**Crystals that contain zinc, density, mean nearest-neighbour distance and shear modulus**

This entry lists 9 crystals that contain zinc together with their density, mean nearest-neighbour distance and shear modulus, which I obtained from rigid-ion Morse calculations in LAMMPS. The mean atomic mass is not a result of the calculations. It follows directly from the formula.

| crystal | structure | density (g/cm³) | mean nearest-neighbour distance (Å) | mean atomic mass (u) | shear modulus (GPa) |
|---|---|---|---|---|---|
| ScZnAlO4 | Imma | 4.48 | 1.9602 | 29 | 83 |
| TiMnZnO4 | Imma | 4.88 | 1.9746 | 33 | 69 |
| MnZnO2 | Pmc2_1 | 4.98 | 1.9871 | 38 | 26 |
| MgZn3Si4O12 | C2 | 3.93 | 1.6747 | 26 | 52 |
| MgZn3Ge4O12 | C2 | 4.52 | 1.7644 | 35 | 28 |
| MgZn3O4 | P-43m | 5.02 | 1.9670 | 36 | 36 |
| Mg4ZnO5 | C2/m | 4.27 | 2.1052 | 24 | 103 |
| TiZnO3 | C2/m | 4.69 | 1.9210 | 32 | 81 |
| MgZnSi2O6 | C2/c | 3.62 | 1.6767 | 24 | 58 |

I see the mean atomic mass and the shear modulus moving in opposite directions in most cases: a crystal with a higher mean atomic mass usually has a lower shear modulus. An exception I find is ScZnAlO4, whose mean atomic mass (29 u) is higher than that of MgZnSi2O6 (24 u) while its shear modulus (83 GPa) is higher than that of MgZnSi2O6 (58 GPa).